# Maximum atomic spin moment, distance to the site's neighbours and change in volume per atom of point defects in crystals that contain sodium

Each row of the table is one of 9 point defects in crystals that contain sodium, and the columns give the maximum atomic spin moment, distance to the site's neighbours and change in volume per atom. These values were obtained by calculation with PBEsol in Quantum ESPRESSO 7.5.

| crystal | crystal structure | defect | max. spin moment of an atom (μB) | mean distance to neighbours (Å) | change in volume (%) |
|---|---|---|---|---|---|
| NaCoF4 | Cmmm | 25% O | 1.8 | 1.61 | -2.8 |
| Na2IrO3 | C2/m | 25% Al | 0.6 | 1.97 | -2.3 |
| Na3BiO4 | Cmmm | 25% N, −0.8% biaxial strain in the (001) plane | 0.7 | 2.39 | 1.0 |
| Na3ClO | Pm-3m | Se-doped, cell of 40 atoms | 0.2 | 3.11 | 0.5 |
| NaAlH2CO5 | Imma | P-doped, cell of 40 atoms | 0.2 | 1.74 | 3.6 |
| NaO | P-62m | P-doped, cell of 36 atoms | 0.2 | 1.66 | 5.9 |
| NaCrS2 | R-3m | Ni-doped, cell of 28 atoms | 2.6 | 2.34 | -0.9 |
| Na2PdC2 | P-3m1 | Rh-doped, cell of 30 atoms | 0.4 | 1.96 | 0.7 |
| Na3Li2ReO6 | C2 | Pb-doped, cell of 36 atoms | 0.2 | 2.43 | 3.4 |

Of all the crystals listed, P-doped NaO has the largest change in volume per atom and NaCoF4 with 25% O the smallest change in volume per atom, with 5.9 % and -2.8 %. A crystal with a larger maximum atomic spin moment will, more often than not, have a smaller change in volume per atom. Na3BiO4 with 25% N and Se-doped Na3ClO run against this tendency. Na3BiO4 with 25% N has the larger maximum atomic spin moment of the two (0.7 μB and 0.2 μB), while its change in volume per atom is larger (1.0 % and 0.5 %).